UPET 0.3.1 calculations at the PET-OMat-S level provide the elastic constant C33, elastic constant C44, formation energy and elastic constant C13 listed here for 16 crystals of space group P3m1 that contain silicon.

| crystal | C33 (GPa) | C44 (GPa) | formation energy (eV/atom) | C13 (GPa) |
|---|---|---|---|---|
| TiCrSiC3 | 275 | 34.7 | 0.0888 | 99 |
| PdPt2Mo3Si3 | 199 | 6.3 | −0.0013 | 123 |
| InSiCN | 406 | 90.9 | −0.0623 | 67 |
| Si4GeSnC4 | 315 | 75.2 | 0.2772 | 91 |
| Si2Sn | 132 | 35.9 | 0.1727 | 28 |
| Co3Ni5Si2Ge2 | 318 | 48.4 | −0.3211 | 104 |
| Si2Pb | 103 | 25.9 | 0.2691 | 25 |
| Si7Ge5 | 167 | 44.9 | 0.0250 | 27 |
| NbSi2C3 | 417 | 70.8 | 0.0226 | 92 |
| Si5Ge5Pb2 | 105 | 27.7 | 0.1956 | 33 |
| NiPtSi | 164 | 59.4 | −0.5259 | 130 |
| Si4Ge3Sn5 | 112 | 26.6 | 0.1301 | 25 |
| Ti2CrSiC4 | 206 | 58.7 | 0.0027 | 124 |
| Si2Ge | 168 | 50.6 | 0.0240 | 30 |
| SiGe2 | 148 | 43.9 | 0.0212 | 25 |
| Si4GeC | 229 | 56.0 | 0.2886 | 54 |

With 90.9 GPa, InSiCN has the highest elastic constant C44 listed, while PdPt2Mo3Si3 has the lowest at 6.3 GPa. Where the elastic constant C44 is higher, the elastic constant C33 tends to be higher too. One exception is NiPtSi: its elastic constant C44 is higher than that of TiCrSiC3 (59.4 GPa against 34.7 GPa), yet its elastic constant C33 is lower (164 GPa against 275 GPa). Elastic constant C44 averages 64.4 GPa among the 6 crystals that contain carbon and 37.0 GPa among the others.